### Exercise on crystals that contain iron: net spin moment per atom and volume per atom

Using VASP at the PBE level, we computed the net spin moment per atom and volume per atom of 14 crystals that contain iron. The table collects these results. Mind that the mean atomic mass was not calculated in the same sense as the other columns: it is fixed by the chemical formula.

| crystal | structure | net moment per atom (μB) | volume per atom (Å³) | mean atomic mass (u) |
|---|---|---|---|---|
| Fe9Si4C2 | I-42m | 0.00 | 10.10 | 42.60 |
| NbFeB | Fmmm | 0.00 | 11.50 | 53.19 |
| FeCoMo | Cmcm | 0.56 | 12.12 | 70.24 |
| YFe2B2 | I4/mmm | 0.26 | 12.28 | 44.44 |
| Y2Fe17B3 | R-3m | 1.56 | 12.42 | 52.71 |
| Mg2FeIr5C2 | P4/mbm | 0.34 | 12.95 | 108.96 |
| MnFe2Pd3 | P2/m | 1.79 | 14.23 | 80.98 |
| Nb6Zn15Fe8 | Fm-3m | 0.34 | 14.68 | 68.44 |
| Hf3Fe2Si3 | Cmcm | 0.00 | 15.29 | 91.43 |
| YFe3Sn2 | P-62m | 0.94 | 18.16 | 82.31 |
| ScZr4In5Fe5 | R3m | 0.06 | 20.49 | 84.21 |
| Y12Fe6Pb | Im-3 | 0.31 | 24.57 | 84.69 |
| FeBr2 | rutile | 1.33 | 25.37 | 71.88 |
| Y10In3Fe | P6_3/mmc | 0.00 | 28.45 | 92.10 |

We looked for a link between the volume per atom and the net spin moment per atom in this table and found none that is clear.